## Crystals of four elements: elastic constant C12 and Debye temperature

Here we look at 14 crystals of four elements. Their elastic constant C12 and Debye temperature were calculated with r2SCAN, using VASP, and are collected in the table. The mean atomic mass in the table is simply derived from the formula of each crystal.

```json
[
  {"crystal": "Al4SeCN2 (I-42m)", "mean atomic mass (u)": 28, "C12 (GPa)": 106.7, "elastic Debye temperature (K)": 722.90},
  {"crystal": "ScAlInN3 (P3m1)", "mean atomic mass (u)": 38, "C12 (GPa)": 139.7, "elastic Debye temperature (K)": 709.42},
  {"crystal": "InSiCN (P3m1)", "mean atomic mass (u)": 42, "C12 (GPa)": 94.9, "elastic Debye temperature (K)": 617.23},
  {"crystal": "Ba2NbAlO6 (Fm-3m)", "mean atomic mass (u)": 49, "C12 (GPa)": 127.8, "elastic Debye temperature (K)": 574.87},
  {"crystal": "Ba2ZrTiO6 (P4mm)", "mean atomic mass (u)": 51, "C12 (GPa)": 94.9, "elastic Debye temperature (K)": 547.54},
  {"crystal": "Al4Co2AgRu (I4/mmm)", "mean atomic mass (u)": 54, "C12 (GPa)": 105.8, "elastic Debye temperature (K)": 537.66},
  {"crystal": "Ca6SiGeO2 (P4/mmm)", "mean atomic mass (u)": 37, "C12 (GPa)": 26.9, "elastic Debye temperature (K)": 515.03},
  {"crystal": "Ga2BAsP2 (I-4m2)", "mean atomic mass (u)": 48, "C12 (GPa)": 34.1, "elastic Debye temperature (K)": 490.80},
  {"crystal": "TiInFeCo (F-43m)", "mean atomic mass (u)": 69, "C12 (GPa)": 121.5, "elastic Debye temperature (K)": 488.22},
  {"crystal": "HfMnIrGe (F-43m)", "mean atomic mass (u)": 125, "C12 (GPa)": 155.0, "elastic Debye temperature (K)": 349.52},
  {"crystal": "MgSn3C4N8 (R-3m)", "mean atomic mass (u)": 34, "C12 (GPa)": 42.5, "elastic Debye temperature (K)": 346.27},
  {"crystal": "AlGaIn2Sb4 (P-4m2)", "mean atomic mass (u)": 102, "C12 (GPa)": 19.6, "elastic Debye temperature (K)": 237.82},
  {"crystal": "In3AuP2Te2 (P-4m2)", "mean atomic mass (u)": 107, "C12 (GPa)": 32.5, "elastic Debye temperature (K)": 206.44},
  {"crystal": "AlAgHg2Te4 (I-42m)", "mean atomic mass (u)": 131, "C12 (GPa)": 36.4, "elastic Debye temperature (K)": 160.21}
]
```

On the whole, the mean atomic mass decreases as the Debye temperature increases. A case that runs against it is Ba2ZrTiO6, whose Debye temperature of 547.54 K exceeds the 346.27 K of MgSn3C4N8, while its mean atomic mass of 51 u is higher than the value for MgSn3C4N8, 34 u. A mean Debye temperature of 598.95 K is found for the 4 crystals that contain nitrogen, and one of 410.81 K for the rest.